**Crystals that contain indium, minimum optical phonon frequency, maximum zone-centre phonon frequency without LO shift and mean nearest-neighbour distance**

This entry collects minimum optical phonon frequency, maximum zone-centre phonon frequency without LO shift and mean nearest-neighbour distance of 14 crystals that contain indium. We calculated everything with PET-MAD-S 1.6+D3(BJ), using UPET 0.3.1.

```
crystal	structure	min. optical phonon at Γ (cm⁻¹)	max. phonon at Γ, no LO shift (cm⁻¹)	mean nearest-neighbour distance (Å)
Al2InF9	P4/mmm	-137	870.3	1.8567
AlInO3	R32	161	693.8	1.9648
YSc2InN4	R3m	109	649.0	2.2879
Al2InAsP2	P3m1	56	438.1	2.3946
Ga3In3Sb2P4	Cm	47	352.7	2.4481
AlIn7S8	Cm	23	401.1	2.4726
GaInSeS	P-6m2	22	327.3	2.4974
GaInSeS	P-3m1	21	316.8	2.4976
Ga3In5Se6S2	P3m1	13	294.4	2.5398
In8As5P3	R3m	23	326.8	2.5826
In3SbAsP	Imm2	46	292.5	2.6325
Al2Ga2InSb5	Cm	42	321.9	2.6638
InBi3Se3S3	R3m	19	263.4	2.7777
InTe	P6_3/mmc	16	208.1	2.8160
```

In most cases the crystal with the larger mean nearest-neighbour distance has the lower maximum zone-centre phonon frequency without LO shift. Compare In8As5P3 with GaInSeS (P-3m1): mean nearest-neighbour distance is 2.5826 Å and 2.4976 Å, maximum zone-centre phonon frequency without LO shift is 326.8 cm⁻¹ and 316.8 cm⁻¹. So In8As5P3 has the larger mean nearest-neighbour distance but the higher maximum zone-centre phonon frequency without LO shift. The mean nearest-neighbour distance runs from 1.8567 Å for Al2InF9 up to 2.8160 Å for InTe.

If a frequency in this table is negative, read it as imaginary. An imaginary frequency means the structure, in this form, is not stable.